### Formation energy and mean nearest-neighbour distance in crystals that contain copper, computed values

Calculated values only: formation energy and mean nearest-neighbour distance of 15 crystals that contain copper, obtained with SevenNet at the SevenNet-0 level.

```
crystal             formation energy (eV/atom)  mean nearest-neighbour distance (Å)
TiZnCu2Se4 (I-42m)                      −0.594                               2.4436
Cu2SnF6 (P-31m)                         −1.771                               2.0995
CuScO2 (P-6m2)                          −2.007                               2.1318
CuIr2 (I4/mcm)                           0.334                               2.4178
AlGaCu2O4 (Pc)                          −1.550                               1.8518
Li2CuTeS3I (Cm)                         −0.616                               2.4192
CuPb3Te2Se2 (Pm)                        −0.339                               2.7809
CuSnO3 (R-3)                            −1.092                               2.0556
Cu2HgSnS4 (I-42m)                       −0.302                               2.3790
Al8CoCu3 (C2)                           −0.272                               2.4745
InCuO2 (P4mm)                           −0.788                               2.0631
Ni4Cu5Sn3 (P3m1)                        −0.061                               2.5632
NiCu (P4/mmm)                            0.025                               2.5072
Fe2Co5Cu3 (P3m1)                         0.066                               2.4630
Cu2ZnSnS4 (I-42m)                       −0.468                               2.3402
```

The mean nearest-neighbour distance ranges from 1.8518 Å for AlGaCu2O4 to 2.7809 Å for CuPb3Te2Se2. The mean nearest-neighbour distance mostly follows the formation energy: the higher the one, the larger the other, with some exceptions. Not every pair fits. CuIr2 has 0.334 eV/atom for the formation energy and CuPb3Te2Se2 has −0.339 eV/atom, but the mean nearest-neighbour distance of CuIr2 (2.4178 Å) is smaller than that of CuPb3Te2Se2 (2.7809 Å). Compare CuSnO3 with CuScO2 as well. The formation energy of CuSnO3 is higher (−1.092 eV/atom vs −2.007 eV/atom), while the mean nearest-neighbour distance of CuSnO3 is smaller (2.0556 Å vs 2.1318 Å).